# Films with (010) faces, calculated electron affinity, minimum direct gap and ionisation energy

Below are the electron affinity, minimum direct gap and ionisation energy of 8 films with (010) faces, as calculated using HSE06@PBE in GPAW. Structural relaxation was carried out separately, with PBEsol, prior to these calculations.

| crystal | crystal structure | film | electron affinity (eV) | minimum direct gap (eV) | ionisation energy (eV) |
|---|---|---|---|---|---|
| AlBN2(010) | Cm | 6.8 Å | 2.4 | 3.096 | 5.448 |
| Ge2TeS(010) | Cm | 8.0 Å | 3.8 | 1.298 | 4.988 |
| Ga3SbAs2(010) | Cc | 10.7 Å | 3.7 | 1.398 | 5.026 |
| KAgO2(010) | P2_1/c | 7.4 Å | 3.7 | 1.590 | 5.308 |
| PbF2(010) | Pnma | 3.9 Å | 2.0 | 5.888 | 7.866 |
| Li4TaAlO6(010) | Amm2 | 15.5 Å | 1.2 | 5.459 | 6.374 |
| MgCd3Se2S2(010) | Cm | 8.4 Å | 3.9 | 2.715 | 6.596 |
| Al2In3As2P3(010) | Cm | 4.1 Å | 3.4 | 2.615 | 5.880 |

On the whole, crystals with a larger electron affinity have a smaller minimum direct gap. This does not hold for every pair. MgCd3Se2S2(010) has the larger electron affinity (3.9 eV against 3.7 eV for Ga3SbAs2(010)), yet its minimum direct gap is larger: 2.715 eV against 1.398 eV. MgCd3Se2S2(010) shows the largest electron affinity in the table, at 3.9 eV, whilst Li4TaAlO6(010) shows the smallest, at 1.2 eV. Splitting the table, the 3 crystals that contain aluminium give a mean electron affinity of 2.3 eV and the others 3.4 eV.